The table below lists the density and volume per atom of 18 crystals of space group Pm, which I calculated with PET-OMat-S+D3(BJ) in UPET 0.3.1. I took the mean atomic mass directly from the formula, as it did not come out of the calculations.

```
crystal      density (g/cm³)  volume per atom (Å³)  mean atomic mass (u)
KNaH2S2                  1.8                19.487                 21.37
Al7GaP4N4                3.1                14.813                 27.41
Ta3VO10                  6.6                13.584                 53.84
ZnSnO2                   6.0                14.886                 54.02
Al4Sb2AsP                3.8                25.032                 57.17
Zr2Se3S3                 4.9                21.781                 64.44
Al2In4SbP5               4.4                24.894                 65.82
WMo3Se3S5                6.6                18.354                 72.41
In4SeS3                  5.5                23.755                 79.30
AlIn3As4                 5.2                26.978                 83.89
TaVSe5                   5.4                27.398                 89.54
Sb4Te2SeS3               5.7                26.954                 91.74
W2Mo2Se7S                8.1                19.594                 95.37
Sb8Te3Se9                6.2                27.807                103.38
Ga4Tl4Se7S               6.5                27.015                105.08
Sb3AsTe4Se2              6.4                28.785                110.85
W4TeSe7                  9.5                20.617                117.98
Bi3As5Te6                7.4                28.499                126.22
```

The smallest volume per atom belonged to Ta3VO10 (13.584 Å³) and the largest volume per atom to Sb3AsTe4Se2 (28.785 Å³). There was a general tendency for a larger volume per atom to go with a higher mean atomic mass. AlIn3As4 and W4TeSe7 did not fit this. The volume per atom of AlIn3As4 was larger (26.978 Å³ against 20.617 Å³), but its mean atomic mass was lower, 83.89 u against 117.98 u. KNaH2S2 and W2Mo2Se7S had nearly the same volume per atom (19.487 Å³ and 19.594 Å³) but clearly different mean atomic mass: 21.37 u against 95.37 u.